**Table of crystals that contain tin with their computed density and shear modulus**

Let's start with the table. It holds the density and shear modulus of 9 crystals that contain tin, all computed with optB88-vdW in CP2K.

| crystal | density (g/cm³) | shear modulus (GPa) |
|---|---|---|
| SrSnO3 (cubic perovskite) | 6.04 | 90.8 |
| ZrPdSn (half-Heusler) | 7.92 | 52.6 |
| BaSnO3 (cubic perovskite) | 6.79 | 91.6 |
| SnS2 (CdI2 type) | 4.31 | 22.3 |
| CsSnI2Cl (P4/mmm) | 4.02 | 8.7 |
| LuPd2Sn (Heusler) | 10.93 | 31.9 |
| HfPdSn (half-Heusler) | 10.29 | 54.7 |
| TaSnS4 (P2/m) | 5.27 | 24.5 |
| SnIBr (P3m1) | 4.65 | 7.4 |

If you sort by shear modulus, the density tends to climb along with it. It is a tendency, not a strict rule. Not every pair fits. For SrSnO3 the shear modulus is 90.8 GPa and for LuPd2Sn it is 31.9 GPa, so SrSnO3 is ahead there. Its density, however, is lower: 6.04 g/cm³ for SrSnO3, 10.93 g/cm³ for LuPd2Sn.

The density spans from 4.02 g/cm³ for CsSnI2Cl up to 10.93 g/cm³ for LuPd2Sn. If we split the table, the 3 crystals that contain palladium average 9.71 g/cm³ in density, and the others average 5.18 g/cm³.